# Values of work function and density of states near the Fermi level in films that contain silicon

The table below lists the work function and density of states near the Fermi level of 13 films that contain silicon, all calculated with PW91 in VASP 6.6.1. Structural relaxation was carried out separately, with PBE, ahead of these calculations.

| crystal | crystal structure | film | work function (eV) | DOS within 0.2 eV of the Fermi level (states/eV per atom) |
|---|---|---|---|---|
| Pt2SiGe(100) | – | 8 Å, Ge at the surface | 4.966 | 0.288 |
| NiPtSi2(010) | Pmn2_1 | 10.8 Å | 4.895 | 0.339 |
| Fe3Si(111) | Cu3Au type | 8.3 Å | 4.837 | 0.758 |
| PdSi(100) | Pnma | 8.4 Å | 4.837 | 0.373 |
| NiMoSi(110) | – | 10 Å, Mo at the surface | 4.758 | 1.200 |
| CoNiSiGe(010) | Pmn2_1 | 5.3 Å | 4.736 | 1.031 |
| VCo2Si(110) | Heusler | 8.0 Å | 4.683 | 0.847 |
| TiSi2(001) | Cmcm | 12.5 Å | 4.460 | 0.294 |
| TaSi2(0001) | P6_222 | 11.0 Å | 4.241 | 0.743 |
| VSi2(0001) | P6_422 | 6.4 Å | 4.158 | 0.812 |
| TiSiGe(100) | Fdd2 | 3.7 Å | 4.004 | 0.664 |
| ZrHfSi2(010) | Pmc2_1 | 15.9 Å | 3.892 | 0.577 |
| SiGePb4(101) | P4/mmm | 16.6 Å | 3.727 | 0.487 |

We find no clear relation between the work function and the density of states near the Fermi level in this table. The work function ranges from 3.727 eV for SiGePb4(101) to 4.966 eV for Pt2SiGe(100). The mean work function is 4.796 eV among the 3 entries that contain nickel and 4.380 eV among those that do not.